Below are the maximum atomic spin moment, density and mean nearest-neighbour distance for 17 crystals of four elements. I obtained every value from PBEsol calculations run in VASP 6.6.1.

| crystal | structure | max. spin moment of an atom (μB) | density (g/cm³) | mean nearest-neighbour distance (Å) |
|---|---|---|---|---|
| Zr2TiNbO8 | Pmmm | 0.301 | 5.232 | 2.03 |
| Fe3CoNiPd | P4mm | 2.787 | 9.275 | 2.47 |
| KZr2TiO6 | P4/mmm | 1.011 | 4.571 | 2.17 |
| MgV2ZnF10 | C2 | 1.851 | 3.679 | 1.92 |
| LaGdRu6Sn4 | P6/mmm | 6.791 | 9.844 | 2.75 |
| ZnFe4GeO8 | F-43m | 3.804 | 5.517 | 1.91 |
| Ba2La2MnO6 | I4/mmm | 3.474 | 6.464 | 2.26 |
| Co3Si2SeS | R3m | 0.092 | 6.389 | 2.21 |
| TaNbV2O8 | Pmm2 | 1.580 | 3.944 | 1.86 |
| Ti2Cr2CN3 | Cmmm | 1.485 | 5.917 | 2.01 |
| MnCdC2O6 | R-3 | 4.481 | 4.443 | 1.48 |
| Sr2CoReO6 | I4/m | 2.324 | 7.141 | 2.06 |
| NaLaRu2O6 | P4/mmm | 0.217 | 6.509 | 2.08 |
| TiCo6Si3Ge3 | P6mm | 0.153 | 7.530 | 2.36 |
| TiCrNi2Sb2 | R3m | 3.295 | 7.600 | 2.51 |
| ZnAl4CuO8 | F-43m | 0.617 | 4.573 | 1.92 |
| MnCoBi2O6 | P4mm | 3.177 | 9.174 | 1.99 |

The maximum atomic spin moment ranges from 0.092 μB for Co3Si2SeS to 6.791 μB for LaGdRu6Sn4. As far as these results go, there is no clear link between density and maximum atomic spin moment.